Calculated density of states near the Fermi level and degree of spin polarisation near the Fermi level, crystals that contain bismuth

Below are 13 crystals that contain bismuth with their density of states near the Fermi level and degree of spin polarisation near the Fermi level. All values are calculated: WC, run in FLEUR MaX-R8.1. The geometries come from an earlier PBEsol relaxation.

```
crystal       structure  DOS within 0.2 eV of the Fermi level (states/eV per atom)  degree of spin polarisation (%)
MnBi          NiAs type                                                       0.51                                4
SrFe2Bi2         I4/mmm                                                       0.53                                6
YGaFe3Bi          P-6m2                                                       0.90                               14
CoCuAgBi           P3m1                                                       0.81                               36
ScFe2BiO6          C2/m                                                       0.52                               42
Co3Cu3Bi2          Amm2                                                       1.09                               62
BiFeO3              R3c                                                       0.60                               64
LaFe2BiO6        P4/mmm                                                       0.51                               67
EuZn2BiP           P3m1                                                       0.38                               72
Cr2BiSb3             Pm                                                       0.59                               85
AlRuBi2O6           R-3                                                       0.44                               86
HoPtBi     half-Heusler                                                       6.00                               96
HoBi          rock salt                                                       8.93                               96
```

- The density of states near the Fermi level ranges from 0.38 states/eV per atom for EuZn2BiP to 8.93 states/eV per atom for HoBi.
- There is no obvious link between the density of states near the Fermi level and the degree of spin polarisation near the Fermi level in these data.
- The density of states near the Fermi level hardly differs between MnBi (0.51 states/eV per atom) and ScFe2BiO6 (0.52 states/eV per atom). The degree of spin polarisation near the Fermi level does: 4 % against 42 %.